Table of electron affinity and minimum direct gap for films that contain oxygen

The table lists electron affinity and minimum direct gap for 13 films that contain oxygen, calculated with WC in SIESTA. The crystal structures were relaxed beforehand with r2SCAN.

\begin{tabular}{lrrrr}
\hline
crystal & crystal structure & film & electron affinity (eV) & minimum direct gap (eV) \\
\hline
GaInO3(11-20) & R3c & 5.3 Å & 5.37 & 1.4 \\
AlInO3(11-20) & R3c & 5.2 Å & 4.76 & 1.6 \\
Sr2GaSbO6(100) & I4/m & 8.3 Å & 4.70 & 1.1 \\
Al3GaO6(11-20) & R-3 & 9.8 Å & 4.37 & 3.4 \\
Mg4ZnO5(100) & C2/m & 17.2 Å & 3.76 & 0.3 \\
MgTi2O5(001) & Cmcm & 15.0 Å & 3.72 & 2.6 \\
ZrGeO4(001) & I4\_1/a & 10.5 Å & 3.58 & 3.8 \\
LiTaO3(11-20) & R3c & 10.4 Å & 3.26 & 3.5 \\
MgZnO2(010) & Pmc2\_1 & 11.2 Å & 3.16 & 1.9 \\
ScTaO4(010) & P2/c & 17.0 Å & 2.79 & 4.0 \\
Ba2YNbO6(110) & Fm-3m & 8.9 Å & 2.73 & 2.4 \\
YAlO3(11-20) & R-3c & 5.3 Å & 2.09 & 4.2 \\
LaYO3(10-10) & R32 & 3.5 Å & 1.10 & 3.9 \\
\hline
\end{tabular}

Of all entries, YAlO3(11-20) has the largest minimum direct gap, 4.2 eV, and Mg4ZnO5(100) the smallest, 0.3 eV. On the whole, electron affinity decreases as minimum direct gap increases. Entries with a larger minimum direct gap mostly show a smaller electron affinity. ZrGeO4(001) and Ba2YNbO6(110) deviate from this tendency. ZrGeO4(001) has the larger minimum direct gap of the two (3.8 eV against 2.4 eV), yet its electron affinity is larger than that of Ba2YNbO6(110) (3.58 eV against 2.73 eV). Another exception occurs for AlInO3(11-20) relative to Mg4ZnO5(100). Minimum direct gap: 1.6 eV for AlInO3(11-20), 0.3 eV for Mg4ZnO5(100), so the minimum direct gap of AlInO3(11-20) is larger. Electron affinity: 4.76 eV for AlInO3(11-20), 3.76 eV for Mg4ZnO5(100), so the electron affinity of AlInO3(11-20) is larger. Splitting the table into the 3 crystals that contain magnesium and the remainder gives mean minimum direct gaps of 1.6 eV and 2.9 eV, respectively.